## Results for point defects in crystals that contain zinc: outward shift of the neighbours and maximum shift of a host atom

We calculate outward shift of the neighbours and maximum shift of a host atom for 10 point defects in crystals that contain zinc with MACE-MPA-0+D3(BJ), running MACE, and list the results below.

| crystal | crystal structure | defect | mean outward shift of neighbours (Å) | max. shift of a host atom (Å) |
|---|---|---|---|---|
| LiZnP | half-Heusler | Li vacancy, cell of 23 atoms | -0.02 | 0.051 |
| ZnO | Immm | O vacancy, −1% biaxial strain in the (110) plane, cell of 31 atoms | -0.07 | 0.077 |
| Zn4Si3GeN8 | P1 | Zn vacancy (site 1 of 4), cell of 31 atoms | 0.09 | 0.104 |
| Mg2ZnO3 | P-3m1 | Mg vacancy, cell of 23 atoms | 0.11 | 0.134 |
| Zn3SeS2 | P3m1 | Zn vacancy (next to 4 S), cell of 23 atoms | -0.10 | 0.171 |
| MgZnSe2 | P3m1 | Zn vacancy (site 1 of 3), cell of 35 atoms | -0.10 | 0.221 |
| Mg3Zn3Cd2Se8 | Cmm2 | Mg vacancy (site 2 of 2), cell of 31 atoms | -0.20 | 0.256 |
| Mg4ZnCdO6 | Cm | O vacancy (next to 1 Cd and 3 Mg), cell of 35 atoms | -0.08 | 0.531 |
| ZnGa4CdO8 | F-43m | O vacancy (next to 1 Cd and 3 Ga), cell of 27 atoms | -0.11 | 0.611 |
| MgZn5Te6 | Cm | Te vacancy (site 6 of 6), cell of 23 atoms | -0.33 | 0.956 |

The outward shift of the neighbours is largest for the Mg vacancy in Mg2ZnO3 (0.11 Å) and smallest for the Te vacancy in MgZn5Te6 (-0.33 Å). The table shows the maximum shift of a host atom mostly running against the outward shift of the neighbours: larger outward shift of the neighbours, smaller maximum shift of a host atom. Not every pair follows the pattern. For the Mg vacancy in Mg2ZnO3 and the Li vacancy in LiZnP, the outward shifts of the neighbours are 0.11 Å and -0.02 Å, so the Mg vacancy in Mg2ZnO3 has the larger outward shift of the neighbours, yet the maximum shifts of a host atom are 0.134 Å and 0.051 Å, and the maximum shift of a host atom of the Mg vacancy in Mg2ZnO3 is the larger one.